### Table: density, elastic constant C44 and transverse speed of sound for crystals of three elements

Below are calculated density, elastic constant C44 and transverse speed of sound for 10 crystals of three elements. The method throughout is PET-OMat-S, and the code is UPET.

```
crystal    structure  density (g/cm³)  C44 (GPa)  transverse speed of sound (km/s)
YRh3B          Pm-3m              9.2       80.1                             3.194
CoNiPt2         R-3m             15.6       77.9                             2.449
W2MoO9        P4/mmm              5.9       73.8                             4.686
Co5CuPt2        P3m1             12.4       63.1                             2.614
TaVC2            R3m              8.3       49.9                             2.552
Ga2SbP         P-4m2              4.8       43.3                             2.748
FeCo2Pd        P-6m2              9.4       39.6                             2.288
Ni3Au5Sn8      P-3m1             10.4       35.2                             1.622
NaGaS2         I-42d              2.7       23.3                             2.229
Al2CuPt         P4mm              8.9       13.6                             1.810
```

Where the transverse speed of sound is higher, the elastic constant C44 is usually higher too. For Ga2SbP and CoNiPt2 the rule breaks down. The transverse speed of sound is 2.748 km/s for Ga2SbP and 2.449 km/s for CoNiPt2, while the elastic constant C44 is 43.3 GPa for Ga2SbP and 77.9 GPa for CoNiPt2, so the elastic constant C44 of Ga2SbP is lower. No crystal in the table has a transverse speed of sound above that of W2MoO9 (4.686 km/s) or below that of Ni3Au5Sn8 (1.622 km/s).